**Calculated minimum direct gaps of crystals that contain oxygen**

This table gives calculated values of minimum direct gaps for 8 crystals that contain oxygen. The calculations were done with LDA in ABINIT. Before these calculations, the crystal structures were relaxed with a different method, PBE+D3(BJ). The mean atomic mass is included for comparison. It follows from the formula rather than from the calculations.

| crystal | structure | minimum direct gap (eV) | mean atomic mass (u) |
|---|---|---|---|
| BiIO | P4/nmm | 1.7 | 117 |
| PtO2 | P6_3mc | 1.8 | 76 |
| SnO | Pmn2_1 | 1.8 | 67 |
| MgSnO2 | P4mm | 1.9 | 44 |
| Ge2CO2 | I-4m2 | 1.4 | 38 |
| V2O5 | P-1 | 1.9 | 26 |
| ZrP2H2O6 | P-3m1 | 4.2 | 23 |
| Si2CO2 | I-4m2 | 2.7 | 20 |

As a rule, crystals with a larger minimum direct gap have a lower mean atomic mass, though there are exceptions. Not every pair follows this. The mean atomic mass of PtO2 (76 u) is higher than that of Ge2CO2 (38 u), even though PtO2 has a larger minimum direct gap, 1.8 eV against 1.4 eV. The largest minimum direct gap in this table is that of ZrP2H2O6, 4.2 eV, while the smallest is that of Ge2CO2, 1.4 eV.